### Table of distance to the site's neighbours, change in volume per atom and density of states near the Fermi level for point defects in crystals that contain niobium

The table lists the distance to the site's neighbours, change in volume per atom and density of states near the Fermi level of 10 point defects in crystals that contain niobium, calculated with PBE in VASP.

```
crystal     crystal structure                      defect  mean distance to neighbours (Å)  change in volume (%)  DOS within 0.4 eV of the Fermi level (states/eV per atom)
TaNbC2                  P-6m2                      25% Hf                            2.337                   1.5                                                       0.72
TiTa2NbC4                P2/m                    12.5% Hf                            2.255                   0.7                                                       0.32
Ti3Nb2C2N3                R3m                     16.7% W                            2.168                  -0.4                                                       0.38
Nb2CN                    Imm2                       25% S                            2.393                   5.4                                                       0.46
ZrHfNbN3                 Imm2  Ta-doped, cell of 30 atoms                            2.236                  -0.7                                                       0.33
NbSi2                  P6_422   V-doped, cell of 27 atoms                            2.663                  -1.3                                                       0.34
Ta4NbC5                I4/mmm                       10% N                            2.256                  -0.3                                                       0.33
TaNbCo6                P4/mmm  Ti-doped, cell of 32 atoms                            2.548                  -0.6                                                       1.13
NbSiC2                   P3m1   P-doped, cell of 32 atoms                            2.220                   3.2                                                       0.29
TaNbCo4                 P-3m1                      25% Zr                            2.850                   1.1                                                       1.46
```

The density of states near the Fermi level ranges from 0.29 states/eV per atom for P-doped NbSiC2 to 1.46 states/eV per atom for TaNbCo4 with 25% Zr. A higher density of states near the Fermi level is, for the most part, accompanied by a larger distance to the site's neighbours. Compare TaNbC2 with 25% Hf and V-doped NbSi2: the first has the higher density of states near the Fermi level, 0.72 states/eV per atom against 0.34 states/eV per atom, but its distance to the site's neighbours is smaller, 2.337 Å against 2.663 Å. Averaged over the 5 crystals that contain tantalum, the density of states near the Fermi level is 0.79 states/eV per atom. Over the remaining crystals it is 0.36 states/eV per atom.